**Data set: elastic constant C33, density and elastic constant C12 of crystals that contain zirconium**

For each of 9 crystals that contain zirconium, the file records the elastic constant C33, density and elastic constant C12 as calculated with SevenNet-l3i5 using SevenNet.

| crystal | C33 (GPa) | density (g/cm³) | C12 (GPa) |
|---|---|---|---|
| Zr2TiSiO8 (I-4m2) | 390.83 | 4.5 | 88.55 |
| ZrCrN2 (P-3m1) | 419.17 | 6.7 | 93.01 |
| ZrSnO3 (R3m) | 133.33 | 5.6 | 108.12 |
| Zr2TiGe (Heusler) | 143.09 | 6.4 | 109.52 |
| Zr2Hf3C4N (R3m) | 411.71 | 10.2 | 134.43 |
| ZrHfCN (P3m1) | 465.59 | 9.7 | 154.70 |
| ZrCoP (P-62m) | 287.04 | 7.0 | 158.60 |
| Zr3VMo2N6 (P3m1) | 576.06 | 7.4 | 222.65 |
| ZrW3C4 (R-3m) | 384.51 | 13.0 | 240.71 |

At 13.0 g/cm³, the density of ZrW3C4 is the highest in the table, whereas that of Zr2TiSiO8, at 4.5 g/cm³, is the lowest. Crystals with a higher elastic constant C12 generally also have a higher density, although the pattern is not without exceptions.

One counter-example is ZrCoP, whose elastic constant C12 of 158.60 GPa is higher than the 134.43 GPa of Zr2Hf3C4N. Even so, its density is lower, at 7.0 g/cm³ compared with 10.2 g/cm³. Taking only the 3 crystals that contain carbon, the mean density comes to 11.0 g/cm³. The other crystals give a mean of 6.3 g/cm³.